For 12 crystals of four elements, the transverse speed of sound, longitudinal speed of sound and Young's modulus were calculated with PBEsol+U using the unnamed plane-wave code, and the results are collected in the table below.

```
crystal      structure  transverse speed of sound (km/s)  longitudinal speed of sound (km/s)  Young's modulus (GPa)
Mg3Zn2CdSe6       P31m                             2.013                                 4.2                   47.5
AlGaCu2Te4         I-4                             2.133                                 4.0                   66.7
HfTiPb2O6         P4mm                             2.260                                 4.5                  124.5
Mg3Zn2CdO6        P31m                             2.902                                 6.2                  104.5
BaSrHf2O6         Cmmm                             3.535                                 6.1                  249.5
BaCaHf2O6        Fm-3m                             3.681                                 6.4                  254.5
KLaSn2O6        P4/mmm                             3.720                                 6.6                  222.3
Ba2ZrHfO6       P4/mmm                             3.728                                 6.4                  254.0
Ba2ZrSnO6       P4/mmm                             3.792                                 6.5                  241.3
KLaZr2O6        P4/mmm                             3.979                                 7.2                  220.9
Ba2ZrTiO6       P4/mmm                             4.119                                 7.1                  261.4
BaCaZr2O6        Fm-3m                             4.190                                 7.4                  236.0
```

As a general tendency, rather than a rule, the crystals with a higher Young's modulus are also those with a higher transverse speed of sound. BaSrHf2O6 departs from this tendency: its Young's modulus is higher than that of KLaZr2O6 (249.5 GPa against 220.9 GPa), yet its transverse speed of sound is lower (3.535 km/s against 3.979 km/s). Among these crystals, the Young's modulus is highest for Ba2ZrTiO6 (261.4 GPa) and lowest for Mg3Zn2CdSe6 (47.5 GPa). A mean Young's modulus of 249.4 GPa is found for the 6 crystals that contain barium, compared with 131.1 GPa for the rest of the table.